## Outward shift of the neighbours and density of states near the Fermi level across sulfur vacancies in crystals that contain sulfur

This section reports the outward shift of the neighbours and density of states near the Fermi level of 7 sulfur vacancies in crystals that contain sulfur. The values were computed at the r2SCAN level using VASP.

| crystal | crystal structure | defect | mean outward shift of neighbours (Å) | DOS within 0.4 eV of the Fermi level (states/eV per atom) |
|---|---|---|---|---|
| Cd2SeS | R-3m | S vacancy, cell of 27 atoms | 0.193 | 0.126 |
| TaS2 | – | S vacancy, sheet, cell of 35 atoms | 0.457 | 0.289 |
| CuS | P6_3/mmc | S vacancy (4-fold site), cell of 35 atoms | -0.481 | 0.473 |
| CuAsS | Pnma | S vacancy, cell of 23 atoms | 0.258 | 0.073 |
| ReMoTe2S2 | Imm2 | S vacancy (next to 2 Mo and 1 Re), cell of 23 atoms | -0.043 | 0.396 |
| CoS2 | Pa-3 | S vacancy, cell of 23 atoms | 0.019 | 0.300 |
| V3S4 | P6_3/m | S vacancy (6-fold site), cell of 27 atoms | 0.043 | 0.536 |

A larger outward shift of the neighbours usually goes together with a lower density of states near the Fermi level in this table. The S vacancy in V3S4 and the S vacancy in ReMoTe2S2 run against this tendency. The S vacancy in V3S4 has the larger outward shift of the neighbours (0.043 Å against -0.043 Å), yet its density of states near the Fermi level is higher (0.536 states/eV per atom against 0.396 states/eV per atom). The outward shift of the neighbours ranges from -0.481 Å for the S vacancy in CuS to 0.457 Å for the S vacancy in TaS2.